## Elastic constant C44, elastic constant C13, longitudinal speed of sound and mean nearest-neighbour distance across crystals that contain tellurium

This table gives elastic constant C44, elastic constant C13, longitudinal speed of sound and mean nearest-neighbour distance for 21 crystals that contain tellurium. Calculations done in LAMMPS at the Stillinger-Weber level.

| crystal | C44 (GPa) | C13 (GPa) | longitudinal speed of sound (km/s) | mean nearest-neighbour distance (Å) |
|---|---|---|---|---|
| Cd2TeS (P3m1) | 25.6 | 29.95 | 3.91 | 2.5992 |
| Zn3Cd2Te2Se3 (R3m) | 23.2 | 37.89 | 4.10 | 2.5454 |
| Cd8Te3Se4S (P3m1) | 24.9 | 29.21 | 3.83 | 2.6243 |
| Cd5Te4Se (I-4) | 25.4 | 33.30 | 3.54 | 2.7193 |
| Hg4TeSe3 (P3m1) | 15.7 | 34.94 | 2.93 | 2.6524 |
| Cd5TeS4 (R3m) | 32.2 | 31.74 | 4.51 | 2.5471 |
| Zn4TeSeS2 (P-4m2) | 40.7 | 70.32 | 5.34 | 2.4264 |
| Cd4Te2SeS (P-42m) | 30.5 | 35.69 | 3.81 | 2.6335 |
| Hg6Te3SeS2 (P31m) | 15.6 | 36.86 | 2.96 | 2.6195 |
| Zn3Cd2Te5 (R3m) | 16.8 | 31.60 | 3.65 | 2.6694 |
| Cd5HgTe4Se2 (P3m1) | 19.2 | 28.81 | 3.45 | 2.7098 |
| CdHg4Te4Se (I-4) | 19.6 | 35.95 | 2.92 | 2.7235 |
| Cd4TeSe2S (P-42m) | 33.7 | 36.20 | 4.04 | 2.6052 |
| Cd3HgTe2SeS (P3m1) | 21.6 | 30.88 | 3.53 | 2.6365 |
| Hg4TeS3 (P3m1) | 18.5 | 45.03 | 3.28 | 2.5635 |
| Zn4HgTe5 (I-4) | 21.9 | 40.47 | 3.49 | 2.6570 |
| Cd8TeSe4S3 (R3m) | 30.1 | 29.98 | 4.23 | 2.5770 |
| Zn2CdTe3 (P3m1) | 17.0 | 32.15 | 3.66 | 2.6627 |
| CdHg4Te5 (I-4m2) | 18.6 | 34.60 | 2.87 | 2.7982 |
| Zn3Te2S (P3m1) | 25.6 | 51.74 | 4.89 | 2.4975 |
| Cd6Te2SeS3 (P3m1) | 27.7 | 30.56 | 4.05 | 2.5848 |

Where the elastic constant C44 is higher, the longitudinal speed of sound is mostly higher as well. Cd4Te2SeS is an exception with respect to Zn3Cd2Te2Se3. Its elastic constant C44 is higher (30.5 GPa against 23.2 GPa), but its longitudinal speed of sound is lower (3.81 km/s against 4.10 km/s). Close in elastic constant C44, not in longitudinal speed of sound. Cd5Te4Se: 25.4 GPa and 3.54 km/s. Zn3Te2S: 25.6 GPa and 4.89 km/s.